The following table holds calculated values of the distance to the site's neighbours, maximum gap near the Fermi level and change in volume per atom for 6 point defects in crystals that contain boron. The calculations were done with PBE+D3(BJ) in VASP 6.6.1.

```json
[
  {"crystal": "ScB3N4", "crystal structure": "Imm2", "defect": "8.33% Si", "mean distance to neighbours (Å)": 1.694, "max. gap near the Fermi level (eV)": 0.347, "change in volume (%)": -0.906},
  {"crystal": "GaB3P2N2", "crystal structure": "Cm", "defect": "S-doped, cell of 32 atoms", "mean distance to neighbours (Å)": 1.902, "max. gap near the Fermi level (eV)": 0.455, "change in volume (%)": 0.073},
  {"crystal": "AlBPN", "crystal structure": "P-6m2", "defect": "25% Ti, +1.5% biaxial strain in the (0001) plane", "mean distance to neighbours (Å)": 1.899, "max. gap near the Fermi level (eV)": 0.458, "change in volume (%)": -5.182},
  {"crystal": "AlBN2", "crystal structure": "Cm", "defect": "Mg-doped, cell of 36 atoms", "mean distance to neighbours (Å)": 2.012, "max. gap near the Fermi level (eV)": 2.840, "change in volume (%)": 0.711},
  {"crystal": "B3PN2", "crystal structure": "R32", "defect": "O-doped, cell of 36 atoms", "mean distance to neighbours (Å)": 1.474, "max. gap near the Fermi level (eV)": 1.358, "change in volume (%)": -0.396},
  {"crystal": "BN", "crystal structure": "I-4m2", "defect": "12.5% Si, −2% biaxial strain in the (001) plane", "mean distance to neighbours (Å)": 1.671, "max. gap near the Fermi level (eV)": 3.433, "change in volume (%)": 4.466}
]
```

A tendency can be seen for the change in volume per atom to be larger where the maximum gap near the Fermi level is larger. An exception is seen with AlBPN with 25% Ti and ScB3N4 with 8.33% Si: AlBPN with 25% Ti has the larger maximum gap near the Fermi level (0.458 eV against 0.347 eV), yet its change in volume per atom (-5.182 %) is smaller than that of ScB3N4 with 8.33% Si (-0.906 %). For the 3 crystals that contain phosphorus, the mean change in volume per atom is -1.835 %. For the remaining ones, it is 1.424 %.